The entries of the following table give the electron affinity, surface energy and minimum direct gap of 7 films with (001) faces, as computed with r2SCAN+D3(BJ) in the unnamed code.

| crystal | crystal structure | film | electron affinity (eV) | surface energy (J/m²) | minimum direct gap (eV) |
|---|---|---|---|---|---|
| ScN(001) | rock salt | 4.5 Å | 2.58 | 1.64 | 0.858 |
| BaTiS4(001) | C2/c | 11.1 Å | 3.90 | 0.40 | 1.654 |
| Sr5TeSe4(001) | I4/m | 12.6 Å | 2.15 | 0.49 | 2.581 |
| Ca2PN3(001) | Cmce | 11.2 Å | 1.29 | 1.53 | 2.967 |
| SiO2(001) | rutile | 9.4 Å | 3.60 | 3.23 | 3.408 |
| Na2Be2O3(001) | P2_1/c | 12.3 Å | 1.16 | 1.19 | 3.750 |
| CO2(001) | P4_12_12 | 16.9 Å | 3.12 | -0.40 | 6.486 |

Comparing the electron affinity with the minimum direct gap across the table reveals no clear trend. The two ends of the range in electron affinity are marked by BaTiS4(001), with 3.90 eV, and by Na2Be2O3(001), with 1.16 eV.